For 15 crystals that contain palladium, the bulk modulus and volume per atom were computed with r2SCAN using VASP, and the results are given in the table.

<table>
<tr><th>crystal</th><th>structure</th><th>bulk modulus (GPa)</th><th>volume per atom (Å³)</th></tr>
<tr><td>PdPt3</td><td>Cu3Au type</td><td>253</td><td>15.2</td></tr>
<tr><td>CoPdO2</td><td>R-3m</td><td>231</td><td>10.3</td></tr>
<tr><td>VPd2</td><td>Immm</td><td>214</td><td>14.2</td></tr>
<tr><td>CuPd</td><td>CsCl type</td><td>174</td><td>13.3</td></tr>
<tr><td>NiPd2Sn</td><td>P4/mmm</td><td>173</td><td>15.0</td></tr>
<tr><td>HfPd</td><td>CsCl type</td><td>165</td><td>18.0</td></tr>
<tr><td>AgPd3</td><td>Cmmm</td><td>163</td><td>15.5</td></tr>
<tr><td>InPd3</td><td>Cu3Au type</td><td>162</td><td>16.1</td></tr>
<tr><td>ScPd3</td><td>Cu3Au type</td><td>161</td><td>15.8</td></tr>
<tr><td>CuPd2Sn</td><td>P4/mmm</td><td>157</td><td>15.4</td></tr>
<tr><td>HgPd</td><td>P4/mmm</td><td>130</td><td>17.7</td></tr>
<tr><td>PdSnS</td><td>Pca2_1</td><td>104</td><td>19.6</td></tr>
<tr><td>PdSe2</td><td>Pa-3</td><td>92</td><td>20.2</td></tr>
<tr><td>K4NiPdAs4</td><td>C2/m</td><td>24</td><td>27.3</td></tr>
<tr><td>K2PdAs2</td><td>Cmcm</td><td>23</td><td>28.3</td></tr>
</table>

Across the table, the volume per atom is usually smaller where the bulk modulus is higher. Compared with CuPd2Sn, HfPd has a higher bulk modulus (165 GPa versus 157 GPa) but a larger volume per atom (18.0 Å³ versus 15.4 Å³), contrary to the general pattern. Of the crystals listed, PdPt3 has the highest bulk modulus, at 253 GPa, and K2PdAs2 has the lowest, at 23 GPa.